# Summary of density of states near the Fermi level, density and mean nearest-neighbour distance in crystals of space group P3m1 that contain tin

Below are 11 crystals of space group P3m1 that contain tin with their density of states near the Fermi level, density and mean nearest-neighbour distance, all computed at the r2SCAN level using GPAW.

| crystal | DOS within 0.2 eV of the Fermi level (states/eV per atom) | density (g/cm³) | mean nearest-neighbour distance (Å) |
|---|---|---|---|
| Au3PdSn | 0.39 | 13.66 | 2.74 |
| Si3Sn5 | 0.11 | 4.84 | 2.63 |
| CoCu2AuSn4 | 0.38 | 9.37 | 2.60 |
| Ge5Sn2Pb | 0.20 | 6.03 | 2.59 |
| Si5Ge2Sn | 0.09 | 3.75 | 2.41 |
| Si7Sn | 0.06 | 3.00 | 2.39 |
| GeSnPbC | 0.54 | 7.51 | 2.35 |
| HfGeSnC | 0.47 | 8.12 | 2.26 |
| Si3Ge3SnC | 0.04 | 4.50 | 2.25 |
| Ta4SnPbC4 | 0.18 | 10.97 | 2.17 |
| Ta4GeSnC4 | 0.26 | 10.11 | 2.14 |

As the density rises, the density of states near the Fermi level mostly rises too, though not in every case. Compare Ta4SnPbC4 and GeSnPbC: Ta4SnPbC4 has the higher density, 10.97 g/cm³ against 7.51 g/cm³, yet its density of states near the Fermi level of 0.18 states/eV per atom is lower than the 0.54 states/eV per atom found for GeSnPbC.

Ta4GeSnC4 is another exception: its density of 10.11 g/cm³ is higher than the 8.12 g/cm³ of HfGeSnC, yet its density of states near the Fermi level of 0.26 states/eV per atom is lower than the 0.47 states/eV per atom of HfGeSnC. Mean density: 4.02 g/cm³ for the 4 crystals that contain silicon, 9.40 g/cm³ for the others.